This entry gives the calculated mean nearest-neighbour distance, formation energy and density for 10 crystals of space group R3m that contain selenium, obtained with rev-vdW-DF2 in VASP 6.6.1. The calculations do not produce the mean atomic mass. The formula alone determines it.

```
crystal    mean nearest-neighbour distance (Å)  mean atomic mass (u)  formation energy (eV/atom)  density (g/cm³)
Pt8Te7Se                                 2.584                158.30                       −0.31           11.535
NiPt3Se4                                 2.426                119.98                       −0.24           10.460
ReMoSe4                                  2.536                 99.67                       −0.38            8.124
Bi4Te3Se3                                3.036                145.56                       −0.32            7.617
GeSnTeSe                                 2.874                 99.48                       −0.28            5.974
TiTeSe                                   2.642                 84.81                       −0.82            5.637
ScSbSe3                                  2.729                 80.73                       −0.98            5.273
ZnSnSe2                                  2.576                 85.51                       −0.42            5.138
CdGeSe2                                  2.608                 85.75                       −0.19            5.077
ZrSeS                                    2.627                 67.42                       −1.37            4.710
```

The mean atomic mass and the formation energy mostly rise together: a higher mean atomic mass usually comes with a higher formation energy. One exception involves Bi4Te3Se3 and CdGeSe2. The mean atomic mass of Bi4Te3Se3 (145.56 u) exceeds that of CdGeSe2 (85.75 u), while its formation energy (−0.32 eV/atom) is lower than that of CdGeSe2 (−0.19 eV/atom).

With mean atomic masses of 84.81 u and 85.75 u, TiTeSe and CdGeSe2 are close in mean atomic mass. Their formation energies, −0.82 eV/atom and −0.19 eV/atom, are not. Of all entries, CdGeSe2 has the highest formation energy (−0.19 eV/atom) and ZrSeS the lowest formation energy (−1.37 eV/atom).